**Calculated band gaps for crystals that contain silicon**

Using GPAW 26.7.0 with LDA, the band gaps were calculated for 11 crystals that contain silicon. The table below shows what came out. These calculations did not relax the structures themselves. The structures had already been relaxed with PBE+D3(BJ). Unlike the other columns, the mean atomic mass needs no calculation of this kind. We can work it out from the formula alone. Measured band gaps are usually larger than those calculated with LDA.

```
crystal	band gap (eV)	mean atomic mass (u)
WSi2 (I4/mmm)	0.0	80.0
TiSiN2F2 (Cmmm)	0.0	23.7
SiSnS4 (P-4m2)	1.0	45.8
ZnAl2SiO6 (P-3m1)	0.6	24.3
Hg2SiO4 (Fddd)	1.3	70.5
SiPbN2F2 (Cmmm)	0.0	50.2
TiSi2SnS8 (P-42m)	0.0	39.9
SiC7 (P-6m2)	0.0	14.0
Zr2SiGeO8 (Pmm2)	1.6	34.3
Cu2SiP2Cl2 (Fmm2)	0.3	41.1
SiGeN2F2 (Cmmm)	1.2	27.8
```

On average, the band gap is 1.2 eV for the 3 crystals that contain oxygen and 0.3 eV for all the others. It is natural to ask whether the band gap and the mean atomic mass are linked. For the crystals in this table, there is no clear sign that they are.